The table gives mean nearest-neighbour distance and density of states near the Fermi level of 10 crystals of three elements. These are calculated values, obtained with PBEsol in VASP.

```
crystal,mean nearest-neighbour distance (Å),DOS within 0.2 eV of the Fermi level (states/eV per atom)
LaCoPb2 (Cmcm),2.726,0.68
HgPbSe2 (R-3m),2.908,0.20
TaMoC2 (P-6m2),2.201,0.51
CuAuPt2 (Heusler),2.678,0.91
LiSnO3 (P4mm),2.033,0.69
CoAuB2 (Amm2),1.917,0.46
CaCu2Ge2 (I4/mmm),2.564,0.30
Ti3GaO6 (R3),1.959,0.62
Y2NiIr (Heusler),2.913,0.55
AlNi6Au (P4/mmm),2.491,1.18
```

The mean nearest-neighbour distance of Y2NiIr is the largest in the set (2.913 Å). The mean nearest-neighbour distance of CoAuB2 is the smallest (1.917 Å). The density of states near the Fermi level does not follow the mean nearest-neighbour distance in any clear way in this set.